# Formation energy and density of states near the Fermi level across crystals of space group Pmmm

This table gives calculated formation energy and density of states near the Fermi level for 9 crystals of space group Pmmm. The calculations used LDA and were run in SIESTA.

```
crystal     formation energy (eV/atom)  DOS within 0.2 eV of the Fermi level (states/eV per atom)
FeCoPtRh                       -0.0575                                                        1.2
TaCoIrRu                       -0.4218                                                        0.9
Ti3NbSi4                       -0.5795                                                        0.6
AlIn3AsP3                      -0.0924                                                        0.5
LiSbS2                         -0.6079                                                        0.5
Zn3TeC                          0.4384                                                        0.2
Cd2Sn2TeS3                     -0.5062                                                        0.2
Mg2Cd2TeS3                     -0.9344                                                        0.1
Zn3CS                           0.2194                                                        0.1
```

There is no obvious link between the formation energy and the density of states near the Fermi level here. Zn3TeC has the highest formation energy in the table, at 0.4384 eV/atom. Mg2Cd2TeS3 has the lowest formation energy, at -0.9344 eV/atom. Keep in mind that some of these crystals have only been described on paper. The calculations do not tell us whether all of them can be made.